The table below lists the elastic constant C11, Debye temperature and density of 7 crystals that contain zinc, as calculated with SevenNet-l3i5 in SevenNet 0.13.0. No calculation is needed for the mean atomic mass, since it follows from the formula alone. Some of these crystals exist only on paper, and calculations like these cannot show whether all of them can be made.

\begin{tabular}{lrrrrr}
\hline
crystal & structure & C11 (GPa) & mean atomic mass (u) & elastic Debye temperature (K) & density (g/cm³) \\
\hline
Ca3ZnO4 & P4/mmm & 195.1 & 31.2 & 580 & 3.9 \\
Zn2GeSnO6 & R3 & 316.0 & 41.8 & 529 & 6.4 \\
ZnCu3O4 & Pm-3m & 207.5 & 40.0 & 417 & 6.9 \\
RbKZn2F6 & P4/mmm & 118.4 & 36.9 & 388 & 4.3 \\
Zn2SiGeP4 & I-4 & 101.8 & 44.4 & 367 & 3.7 \\
Zn5CuO6 & P-4m2 & 188.7 & 40.5 & 346 & 5.5 \\
ZnAlAu & half-Heusler & 94.5 & 96.4 & 127 & 8.5 \\
\hline
\end{tabular}

Looking at the elastic constant C11 column, Zn2GeSnO6 stands at the top with 316.0 GPa, whereas ZnAlAu, at 94.5 GPa, has the lowest elastic constant C11 of the table. The two properties tend to move together: where the Debye temperature is higher, the elastic constant C11 is usually higher too. Not every pair fits the tendency. The Debye temperature of Ca3ZnO4 (580 K) is higher than that of Zn2GeSnO6 (529 K), but the elastic constant C11 of Ca3ZnO4, 195.1 GPa, is lower than the 316.0 GPa found for Zn2GeSnO6. If the crystals that contain oxygen are taken separately, their 4 values of elastic constant C11 average 226.8 GPa, whereas the others average 104.9 GPa.